**Table of density of states near the Fermi level and lattice parameter a for crystals of space group P6_3/mmc that contain boron**

We calculate the density of states near the Fermi level and lattice parameter a of 9 crystals of space group P6_3/mmc that contain boron. We use PBEsol and run the calculations in GPAW 26.7.0. The table below shows the results.

| crystal | DOS within 0.2 eV of the Fermi level (states/eV per atom) | a (Å) |
|---|---|---|
| AgSiB | 0.15 | 3.43 |
| AgGeB | 0.15 | 3.53 |
| AuSiB | 0.16 | 3.46 |
| CuSiB | 0.16 | 3.40 |
| ReB2 | 0.21 | 2.89 |
| InBC | 0.26 | 2.83 |
| OsB2 | 0.32 | 2.91 |
| RuB2 | 0.35 | 2.90 |
| Ti2AlB | 0.70 | 3.12 |

As a rule, a larger lattice parameter a comes with a lower density of states near the Fermi level. The rule is a tendency, not a law. ReB2 has a lattice parameter a of 2.89 Å and a density of states near the Fermi level of 0.21 states/eV per atom. Ti2AlB has a larger lattice parameter a, 3.12 Å. Its density of states near the Fermi level, 0.70 states/eV per atom, is nonetheless higher. This pair goes against the trend. Group the crystals. Those that contain silicon (3 of them) average 0.16 states/eV per atom in density of states near the Fermi level. The remaining ones average 0.33 states/eV per atom. Go down the group in the series CuSiB 0.16 states/eV per atom, AgSiB 0.15 states/eV per atom, AuSiB 0.16 states/eV per atom. The density of states near the Fermi level goes up and down.